## Computed density and volume per atom of crystals that contain tin

The values of density and volume per atom in the table come from PET-OMat-S calculations in UPET on 6 crystals that contain tin. We derive the mean atomic mass from the formula, not from the calculations.

```
crystal      structure  density (g/cm³)  mean atomic mass (u)  volume per atom (Å³)
SnPb            P4/mmm              9.0                 163.0                 30.14
SnPb              R-3m              9.0                 163.0                 30.13
SiGeSn            Imm2              4.6                  73.1                 26.20
CoSn            P6/mmm              8.6                  88.8                 17.11
MnPd2Sn        Heusler              9.7                  96.6                 16.55
Fe6Si3Ge2Sn       P3m1              6.7                  56.9                 14.11
```

Crystals with a higher density mostly have a higher mean atomic mass as well. One exception involves MnPd2Sn and SnPb (P4/mmm). The density of MnPd2Sn is higher (9.7 g/cm³ against 9.0 g/cm³), but its mean atomic mass is lower (96.6 u against 163.0 u). SnPb (P4/mmm) is the less dense of the two although its atoms are heavier. The reason is that they take up more room, with a volume per atom of 30.14 Å³ against 16.55 Å³ for MnPd2Sn.